### Calculated change in volume per atom and distance to the site's neighbours for zinc-doped crystals that contain oxygen

Let's start with the table. It holds the change in volume per atom and distance to the site's neighbours of 15 zinc-doped crystals that contain oxygen, all computed with PET-OMat-S+D3(BJ) in UPET.

```
crystal    crystal structure                      defect  change in volume (%)  mean distance to neighbours (Å)
BeO                 P4_2/mnm  Zn-doped, cell of 32 atoms                  4.10                            1.906
GaInO3                   R32  Zn-doped, cell of 40 atoms                 -0.84                            2.186
ScInSi2O7                 C2  Zn-doped, cell of 44 atoms                 -0.65                            2.174
AlGaO3                  C2/m  Zn-doped, cell of 30 atoms                  1.11                            2.095
LiAlO2              P4_12_12  Zn-doped, cell of 32 atoms                  2.51                            2.029
Al3InO6                   R3  Zn-doped, cell of 40 atoms                 -0.71                            2.177
TaInO4                  P2/c  Zn-doped, cell of 24 atoms                 -1.61                            2.154
Sc2AlGaO6                 R3  Zn-doped, cell of 40 atoms                  0.69                            2.143
SiO2                P4_2/mnm  Zn-doped, cell of 24 atoms                  4.32                            1.955
GaAgO2                Pna2_1  Zn-doped, cell of 32 atoms                 -0.17                            1.965
LaGaO3                  R-3c  Zn-doped, cell of 30 atoms                  0.91                            2.060
Li7TaO6                   R3  Zn-doped, cell of 28 atoms                  2.84                            2.008
In2O3                   R-3c  Zn-doped, cell of 30 atoms                 -1.05                            2.175
Mg2Sn3O8              P6_3mc  Zn-doped, cell of 26 atoms                  0.06                            2.042
LiVPO5                  Pnma  Zn-doped, cell of 32 atoms                  1.15                            2.112
```

The change in volume per atom and the distance to the site's neighbours mostly pull in opposite directions here. Where the change in volume per atom is larger, the distance to the site's neighbours is usually smaller. Not every pair fits. For Zn-doped LiVPO5 the change in volume per atom is 1.15 % and for Zn-doped GaAgO2 it is -0.17 %, so Zn-doped LiVPO5 is ahead there. Its distance to the site's neighbours, however, is larger: 2.112 Å for Zn-doped LiVPO5, 1.965 Å for Zn-doped GaAgO2. The change in volume per atom spans from -1.61 % for Zn-doped TaInO4 up to 4.32 % for Zn-doped SiO2.